**Mean nearest-neighbour distance and band gap of single layers**

For 12 single layers we calculated mean nearest-neighbour distance and band gap with PBE, using VASP, and collected the results in the table.

| crystal | mean nearest-neighbour distance (Å) | band gap (eV) |
|---|---|---|
| GeO2 | 1.7925 | 3.1 |
| GaAlN2 | 1.8163 | 2.6 |
| Ti2ZnHgCl4O4 | 2.1344 | 2.1 |
| Pt2TeS3 | 2.4478 | 1.3 |
| Ga4Te3S | 2.5273 | 1.1 |
| Sb8Te3S9 | 2.5860 | 1.0 |
| Bi4Te3S3 | 2.8756 | 0.5 |
| TaMoSe4 | 2.5700 | 0.0 |
| HfGeSe3S | 2.5726 | 0.0 |
| Ti2ReSn2Se10 | 2.5813 | 0.0 |
| GeSb2Se4 | 2.7909 | 0.0 |
| ZrTiTe3Se | 2.7104 | 0.0 |

For the 5 crystals that contain selenium, the mean band gap is 0.0 eV. For all other crystals it is 1.7 eV. There is a tendency for the mean nearest-neighbour distance to be smaller in crystals whose band gap is larger. The tendency does not hold for Sb8Te3S9 and TaMoSe4. The band gap of Sb8Te3S9 is larger, at 1.0 eV against 0.0 eV, but its mean nearest-neighbour distance is larger: 2.5860 Å against 2.5700 Å. The same happens for Bi4Te3S3 and HfGeSe3S. Although Bi4Te3S3 has the larger band gap of the two (0.5 eV for Bi4Te3S3, 0.0 eV for HfGeSe3S), its mean nearest-neighbour distance is larger, with 2.8756 Å against 2.5726 Å for HfGeSe3S.